## Calculated product of resistivity and mean free path and bulk modulus of crystals of space group I4/mmm

I've put the product of resistivity and mean free path and bulk modulus of 9 crystals of space group I4/mmm into the table below. The figures come from PBEsol calculations run in the unnamed code.

```
crystal,resistivity × mean free path (×10⁻¹⁶ Ω m²),bulk modulus (GPa)
Nb2Mo,5.9,211
InAu2,9.1,113
AlCuPd2,10.5,183
AlCuPt2,10.8,221
TiAl4Cu,11.0,83
TaNi2Si2,13.2,218
NbNi2Si2,14.0,209
Al4CuMo,23.9,111
Al4CuW,24.0,116
```

Comparing product of resistivity and mean free path with bulk modulus across these crystals, I find no recognisable pattern.